Films with (001) faces: density of states near the Fermi level, work function, surface energy and mean nearest-neighbour distance

Here are density of states near the Fermi level, work function, surface energy and mean nearest-neighbour distance for 13 films with (001) faces. Every value was calculated with PBE, using GPAW 26.7.0.

<table>
<tr><th>crystal</th><th>crystal structure</th><th>film</th><th>DOS within 0.2 eV of the Fermi level (states/eV per atom)</th><th>work function (eV)</th><th>surface energy (J/m²)</th><th>mean nearest-neighbour distance (Å)</th></tr>
<tr><td>Li(001)</td><td>fcc</td><td>4.3 Å</td><td>0.6</td><td>3.31</td><td>0.488</td><td>3.0294</td></tr>
<tr><td>Ag(001)</td><td>fcc</td><td>8.3 Å</td><td>0.3</td><td>4.18</td><td>0.818</td><td>2.9039</td></tr>
<tr><td>Au(001)</td><td>bcc</td><td>5.0 Å</td><td>0.3</td><td>4.88</td><td>1.016</td><td>2.8399</td></tr>
<tr><td>AuSn4(001)</td><td>Ccce</td><td>9.8 Å</td><td>0.5</td><td>4.31</td><td>0.420</td><td>2.8270</td></tr>
<tr><td>InAs(001)</td><td>rock salt</td><td>17.3 Å</td><td>0.6</td><td>4.53</td><td>0.299</td><td>2.8200</td></tr>
<tr><td>InP(001)</td><td>rock salt</td><td>5.5 Å</td><td>0.6</td><td>5.04</td><td>0.361</td><td>2.6822</td></tr>
<tr><td>WSiGe(001)</td><td>C2/m</td><td>12.2 Å</td><td>0.4</td><td>4.81</td><td>1.269</td><td>2.6131</td></tr>
<tr><td>NbW(001)</td><td>P2_1/m</td><td>5.3 Å</td><td>1.1</td><td>3.77</td><td>2.712</td><td>2.5540</td></tr>
<tr><td>WMo6(001)</td><td>C2/m</td><td>5.2 Å</td><td>1.3</td><td>3.75</td><td>3.132</td><td>2.5507</td></tr>
<tr><td>Ni2Ge(001)</td><td>Pnma</td><td>7.3 Å</td><td>0.6</td><td>4.57</td><td>1.547</td><td>2.3893</td></tr>
<tr><td>MnSi(001)</td><td>P2_13</td><td>6.8 Å</td><td>0.6</td><td>4.27</td><td>2.057</td><td>2.3565</td></tr>
<tr><td>Nb4N5(001)</td><td>I4/m</td><td>6.4 Å</td><td>0.4</td><td>3.11</td><td>1.215</td><td>2.0635</td></tr>
<tr><td>FeB(001)</td><td>Pnma</td><td>6.0 Å</td><td>0.6</td><td>4.66</td><td>2.699</td><td>1.9015</td></tr>
</table>

In general, a higher surface energy goes with a smaller mean nearest-neighbour distance in this table. An exception shows up with NbW(001), whose surface energy of 2.712 J/m² is higher than that of Nb4N5(001) (1.215 J/m²). Its mean nearest-neighbour distance, 2.5540 Å, is nonetheless larger than the 2.0635 Å of Nb4N5(001). There is also a mismatch between Li(001) and InAs(001). With 0.488 J/m², Li(001) has a higher surface energy than InAs(001) at 0.299 J/m², and still the mean nearest-neighbour distance of Li(001), 3.0294 Å, is larger than the 2.8200 Å found for InAs(001). Similar surface energy doesn't guarantee similar mean nearest-neighbour distance. For NbW(001) and FeB(001), the surface energy is 2.712 J/m² and 2.699 J/m², while the mean nearest-neighbour distance is 2.5540 Å and 1.9015 Å.